### Electron affinity, ionisation energy and minimum direct gap of films that contain silicon

Calculated values of electron affinity, ionisation energy and minimum direct gap for 7 films that contain silicon are collected in the table. The calculations used PBEsol+D3 in GPAW 26.7.0. The crystal structures were relaxed beforehand with another method, PBEsol.

```
crystal         crystal structure              film  electron affinity (eV)  ionisation energy (eV)  minimum direct gap (eV)
SnGeSiC(11-20)               P3m1             7.4 Å                   4.338                   4.607                    0.269
Si2GeSnC2(010)                 Cm             6.9 Å                   4.579                   4.816                    0.456
Ge2SiN4(010)               P2_1/m             7.6 Å                   4.884                   5.909                    1.025
SiC(110)              zinc blende  12.3 Å, H-capped                   3.257                   4.989                    1.748
SnSiO4(010)                P2_1/c             6.8 Å                   5.830                   7.720                    1.890
SiGeO4(001)                  P2_1            21.1 Å                   4.888                   7.816                    2.950
SiO2(0001)                 P3_221             5.5 Å                   4.346                   8.043                    3.807
```

At the top of the range, SiO2(0001) reaches a minimum direct gap of 3.807 eV. At the bottom stands SnGeSiC(11-20) with 0.269 eV. The minimum direct gap and the ionisation energy tend to rise together: a crystal whose minimum direct gap is larger usually has a higher ionisation energy. Against the trend, the ionisation energy of SiC(110) (4.989 eV) is lower than that of Ge2SiN4(010) (5.909 eV), even though the minimum direct gap of SiC(110) is larger, 1.748 eV against 1.025 eV. On average, the minimum direct gap is 2.882 eV for the 3 crystals that contain oxygen and 0.874 eV for the others.